Bulk modulus and mean nearest-neighbour distance across crystals of space group Pc

For 15 crystals of space group Pc, I give the bulk modulus and mean nearest-neighbour distance below. These are calculated values, obtained with PET-OMat-S as implemented in UPET 0.3.1.

| crystal | bulk modulus (GPa) | mean nearest-neighbour distance (Å) |
|---|---|---|
| Zn2Cd2Hg2Se3S3 | 50 | 2.5099 |
| ZrWO4 | 212 | 2.1069 |
| CsRbBr8 | 4 | 2.7587 |
| Na2AlGaTe4 | 21 | 2.7670 |
| Ti3MoN2 | 185 | 2.0472 |
| Zn2CdHgTe2Se2 | 42 | 2.5847 |
| Mg2GeSnN4 | 128 | 1.9845 |
| Zn3Cd3Te2Se2S2 | 47 | 2.4985 |
| Li2AlGaSe4 | 36 | 2.4600 |
| TaNbAsN | 130 | 2.1791 |
| Zn2SiSnN4 | 156 | 1.8747 |
| MgAs3P | 45 | 2.4281 |
| Al3Ga3Sb4As2 | 50 | 2.5860 |
| ZnSiSbAs | 56 | 2.4724 |
| TiNbO4 | 197 | 1.9920 |

The largest mean nearest-neighbour distance in the table belongs to Na2AlGaTe4, at 2.7670 Å, and the smallest to Zn2SiSnN4, at 1.8747 Å. I see a tendency for a larger mean nearest-neighbour distance to go with a lower bulk modulus. It is not without exceptions. I note an exception in Al3Ga3Sb4As2 and Li2AlGaSe4. The mean nearest-neighbour distance is 2.5860 Å for Al3Ga3Sb4As2 and 2.4600 Å for Li2AlGaSe4, and the bulk modulus is 50 GPa and 36 GPa, so the bulk modulus of Al3Ga3Sb4As2 is higher.